### Computed bulk modulus, volume per atom and band gap, crystals of space group P-3m1

We calculate the bulk modulus, volume per atom and band gap of 9 crystals of space group P-3m1 with r2SCAN, using VASP, and collect the results in the table below.

```json
[
  {"crystal": "AlGa2N3", "bulk modulus (GPa)": 254.13, "volume per atom (Å³)": 9.026, "band gap (eV)": 2.26},
  {"crystal": "Sc2AlN3", "bulk modulus (GPa)": 228.00, "volume per atom (Å³)": 10.390, "band gap (eV)": 0.77},
  {"crystal": "YSc2N3", "bulk modulus (GPa)": 193.78, "volume per atom (Å³)": 12.516, "band gap (eV)": 0.37},
  {"crystal": "Al2InNi3", "bulk modulus (GPa)": 155.02, "volume per atom (Å³)": 12.967, "band gap (eV)": 0.00},
  {"crystal": "CaMg2N2", "bulk modulus (GPa)": 112.07, "volume per atom (Å³)": 13.075, "band gap (eV)": 2.76},
  {"crystal": "Hf2SN2", "bulk modulus (GPa)": 182.15, "volume per atom (Å³)": 14.120, "band gap (eV)": 1.19},
  {"crystal": "Hf2SeN2", "bulk modulus (GPa)": 172.01, "volume per atom (Å³)": 14.859, "band gap (eV)": 0.92},
  {"crystal": "SrCaO2", "bulk modulus (GPa)": 103.68, "volume per atom (Å³)": 15.545, "band gap (eV)": 3.78},
  {"crystal": "Hf2TeN2", "bulk modulus (GPa)": 152.99, "volume per atom (Å³)": 16.240, "band gap (eV)": 0.00}
]
```

For bulk modulus, the values run between 103.68 GPa for SrCaO2 and 254.13 GPa for AlGa2N3. In most cases, a higher bulk modulus goes together with a smaller volume per atom. The tendency does not hold for Hf2SN2 and Al2InNi3. With 182.15 GPa against 155.02 GPa, Hf2SN2 has the higher bulk modulus, yet its volume per atom (14.120 Å³) is larger than that of Al2InNi3 (12.967 Å³). The tendency also fails for Hf2SeN2 and CaMg2N2. Hf2SeN2 reaches a higher bulk modulus than CaMg2N2, 172.01 GPa against 112.07 GPa, and still ends up with a larger volume per atom: 14.859 Å³ compared with 13.075 Å³.